# Calculated electron affinity, ionisation energy and minimum direct gap of films that contain selenium

Here are 11 films that contain selenium with their electron affinity, ionisation energy and minimum direct gap. Every value comes from a PBE calculation run in PySCF. For the geometry, an earlier relaxation with PBEsol was used.

| crystal | crystal structure | film | electron affinity (eV) | ionisation energy (eV) | minimum direct gap (eV) |
|---|---|---|---|---|---|
| Sn2TeSe(11-20) | R-3m | 8.7 Å | 3.94 | 4.5 | 0.6 |
| CdSe(110) | zinc blende | 8.6 Å | 4.13 | 5.6 | 1.5 |
| HgSe(11-20) | wurtzite | 6.5 Å | 4.39 | 5.5 | 1.1 |
| Bi2Se3(100) | Pnma | 11.7 Å | 4.37 | 5.3 | 1.1 |
| Sb4Te3Se3(110) | P-1 | 7.0 Å | 4.25 | 4.9 | 0.7 |
| GeSnTeSe(110) | P4mm | 5.9 Å | 3.36 | 4.2 | 0.9 |
| Ag2Se(010) | Cmcm | 15.5 Å | 4.36 | 5.1 | 0.8 |
| ZnSe(110) | zinc blende | 10.0 Å | 3.62 | 5.5 | 1.9 |
| Cd2SeS(11-20) | – | 8 Å, Se at the surface | 3.94 | 5.9 | 1.9 |
| Pb3TeSeS(100) | I4mm | 6.5 Å | 3.94 | 4.4 | 0.7 |
| PbSe(110) | rock salt | 4.4 Å | 3.21 | 4.7 | 1.7 |

Averaged over the 4 crystals that contain tellurium, the minimum direct gap is 0.7 eV. Averaged over all the others, it is 1.4 eV. A larger minimum direct gap mostly comes with a higher ionisation energy. Not every crystal fits. GeSnTeSe(110) has a minimum direct gap of 0.9 eV and Sb4Te3Se3(110) one of 0.7 eV, so the minimum direct gap of GeSnTeSe(110) is larger. Yet the ionisation energy of GeSnTeSe(110) is lower: 4.2 eV against 4.9 eV.